### Table of bulk modulus, band gap and longitudinal speed of sound for crystals that contain calcium

We calculated the bulk modulus, band gap and longitudinal speed of sound of 17 crystals that contain calcium with LDA in Quantum ESPRESSO 7.5. The results are collected in the table.

\begin{tabular}{lrrr}
\hline
crystal & bulk modulus (GPa) & band gap (eV) & longitudinal speed of sound (km/s) \\
\hline
CaTl (CsCl type) & 43.03 & 0.000 & 3.1 \\
CaH2 (fluorite) & 50.34 & 0.000 & 7.2 \\
CaMgGe (half-Heusler) & 48.47 & 0.697 & 5.4 \\
Ca2PCl (R-3m) & 43.97 & 1.086 & 5.6 \\
CaTe (rock salt) & 44.73 & 1.153 & 4.2 \\
CaGeO3 (cubic perovskite) & 209.06 & 1.185 & 8.6 \\
Ca2PI (R-3m) & 41.15 & 1.320 & 4.6 \\
Ca4Se3O (Pm-3m) & 63.66 & 1.780 & 5.6 \\
SrCaBrN (P2/m) & 61.30 & 1.808 & 5.0 \\
Ca2SeS (P4/mmm) & 62.09 & 1.819 & 5.8 \\
Ca2SiGeO6 (Fm-3m) & 229.15 & 2.473 & 9.4 \\
Ca4SeO3 (Pm-3m) & 90.86 & 2.486 & 6.9 \\
SrCaO2 (P4/mmm) & 114.56 & 3.128 & 6.9 \\
CaO (rock salt) & 129.07 & 3.453 & 8.3 \\
CaSiO3 (cubic perovskite) & 250.32 & 4.324 & 10.5 \\
CaCl2 (fluorite) & 50.31 & 4.455 & 5.2 \\
CaF2 (fluorite) & 101.76 & 7.358 & 6.9 \\
\hline
\end{tabular}

In general, the bulk modulus is higher where the longitudinal speed of sound is higher. The tendency fails for Ca2PCl and SrCaBrN. Although Ca2PCl has the higher longitudinal speed of sound, 5.6 km/s against 5.0 km/s, its bulk modulus of 43.97 GPa is lower than the 61.30 GPa of SrCaBrN. Of the crystals listed, CaSiO3 has the highest bulk modulus (250.32 GPa) and Ca2PI the lowest (41.15 GPa). Of the crystals in the table, 7 contain oxygen. Their mean bulk modulus is 155.24 GPa, while the others average 54.72 GPa.